**Volumes per atom of crystals of space group I4/mmm that contain silicon, calculated**

We calculated volumes per atom for 9 crystals of space group I4/mmm that contain silicon. The runs used PBE in VASP 6.6.1. Results are in the table. Unlike the other columns, mean atomic mass is not a calculated value. It is set by the formula.

| crystal | volume per atom (Å³) | mean atomic mass (u) |
|---|---|---|
| HgSi4 | 18.44 | 62.6 |
| Ti5Si | 19.49 | 44.6 |
| TaSi5B2 | 17.27 | 42.9 |
| ScSiP | 17.69 | 34.7 |
| ScSi2 | 18.19 | 33.7 |
| Si4S | 16.52 | 28.9 |
| Al2Si | 16.04 | 27.3 |
| ScSi2O3 | 12.10 | 24.9 |
| SiO3 | 8.49 | 19.0 |

- The volume per atom of Ti5Si is the largest in the set (19.49 Å³). The volume per atom of SiO3 is the smallest (8.49 Å³).
- The trend is positive. Crystals whose volume per atom is larger usually show a higher mean atomic mass.
- ScSi2 and TaSi5B2 go against this. ScSi2 has the larger volume per atom (18.19 Å³ against 17.27 Å³), yet its mean atomic mass is lower: 33.7 u against 42.9 u.
- With 18.44 Å³ and 18.19 Å³, HgSi4 and ScSi2 match in volume per atom. In mean atomic mass they differ, at 62.6 u and 33.7 u.